# Volume per atom and density in crystals of space group C2/m

The following table contains the volume per atom and density of 18 crystals of space group C2/m. None of the values are measured. They were obtained from calculations with MACE-MPA-0 in MACE. The mean atomic mass is derived from the composition given by the formula, not from any calculation.

| crystal | volume per atom (Å³) | mean atomic mass (u) | density (g/cm³) |
|---|---|---|---|
| Mg3CuO4 | 9.69 | 25 | 4.30 |
| ScAlIn2N4 | 11.52 | 45 | 6.44 |
| Hf3SiO8 | 11.40 | 58 | 8.40 |
| Li2Al3AgO6 | 9.52 | 25 | 4.34 |
| Zr2Ta3C5 | 11.85 | 79 | 11.00 |
| GaIn5Sb6 | 27.84 | 115 | 6.83 |
| LuAlO3 | 11.42 | 50 | 7.27 |
| TiNbRe2 | 15.72 | 128 | 13.55 |
| Mg6Se5S | 20.29 | 48 | 3.91 |
| Zr6C5 | 14.37 | 55 | 6.38 |
| Pt3Sn4 | 21.84 | 151 | 11.52 |
| Al2NiB6 | 8.20 | 20 | 3.99 |
| Ge | 24.66 | 73 | 4.89 |
| Li2ZnGeO4 | 9.34 | 27 | 4.80 |
| Co3Ni8Pt | 11.44 | 70 | 10.18 |
| LaYRu4As4 | 18.33 | 93 | 8.44 |
| MnSbS2Br | 24.34 | 64 | 4.38 |
| Mn3Ni8Pt | 11.94 | 69 | 9.61 |

In this set, GaIn5Sb6 stands at the top in volume per atom, with 27.84 Å³, and Al2NiB6 at the bottom, with 8.20 Å³. Crystals with a larger volume per atom tend to have a higher mean atomic mass as well, although the relation is not strict. The comparison of Mg6Se5S with Co3Ni8Pt runs against this pattern. Although Mg6Se5S has a larger volume per atom (20.29 Å³ versus 11.44 Å³), its mean atomic mass of 48 u is lower than that of Co3Ni8Pt (70 u). Another case that runs against the tendency involves Ge and TiNbRe2. The volume per atom is larger for Ge, at 24.66 Å³, than for TiNbRe2, at 15.72 Å³, whereas the mean atomic mass is lower for Ge (73 u) than for TiNbRe2 (128 u). Grouping the table shows a difference in volume per atom: a mean of 10.27 Å³ for the 5 crystals that contain oxygen, and 17.10 Å³ for the rest.